Calculations with DD-RSH-CAM in VASP 6.6.1 gave the band gaps of 13 crystals that contain niobium, which are collected in the table. Before these calculations, the structures were relaxed with HSE06, which is not the method used here. Mean atomic masses follow from the formulas alone and are not part of the computed results.

| crystal | structure | band gap (eV) | mean atomic mass (u) |
|---|---|---|---|
| NbAg3Te3Se | Ima2 | 2.11 | 109.8 |
| KNbO3 | P4mm | 3.80 | 36.0 |
| Li3NbO4 | I-43m | 7.11 | 22.2 |
| RbNbO3 | P4mm | 4.53 | 45.3 |
| NbAlPb2O6 | Fm-3m | 4.55 | 63.0 |
| NbAg3Te3Se | R3m | 2.02 | 109.8 |
| LiNbO3 | P4mm | 4.68 | 29.6 |
| NaNbO3 | P4mm | 4.05 | 32.8 |
| BaNbNO2 | P4mm | 3.42 | 55.2 |
| SrNbNO2 | P4mm | 4.03 | 45.3 |
| CaNbNO2 | P4mm | 4.14 | 35.8 |
| NbAlO4 | C2/m | 6.81 | 30.6 |
| Ba2NbGaO6 | P4/mmm | 3.08 | 53.3 |

The band gap ranges from 2.02 eV for NbAg3Te3Se (R3m) to 7.11 eV for Li3NbO4. A larger band gap mostly goes together with a lower mean atomic mass in this table. Compared with KNbO3, NbAlPb2O6 has a larger band gap, 4.55 eV against 3.80 eV. Its mean atomic mass, however, is higher: 63.0 u against 36.0 u.